**Sheets that contain tellurium compared by ionisation energy and mean nearest-neighbour distance**

This table gives ionisation energy and mean nearest-neighbour distance for 9 sheets that contain tellurium. None of these values are measured. They come from PBEsol calculations carried out in VASP.

\begin{tabular}{lrr}
\hline
crystal & ionisation energy (eV) & mean nearest-neighbour distance (Å) \\
\hline
Bi2Sb2TeSe5 & 5.610 & 2.860 \\
MoTe4Br & 5.053 & 2.751 \\
ZnMoTeO6 & 7.851 & 1.857 \\
Bi5SbTe9 & 5.258 & 3.055 \\
Al7GaTe4Se4 & 5.165 & 2.539 \\
Al6TeSe5 & 5.121 & 2.464 \\
Zr8Te3Se5S8 & 5.148 & 2.607 \\
Bi2Sb2Te3Se3 & 5.228 & 2.890 \\
CdBi2Te4 & 5.232 & 3.019 \\
\hline
\end{tabular}

The mean nearest-neighbour distance is largest for Bi5SbTe9 (3.055 Å) and smallest for ZnMoTeO6 (1.857 Å). The mean nearest-neighbour distance and the ionisation energy do not appear to be related in any clear way for these crystals.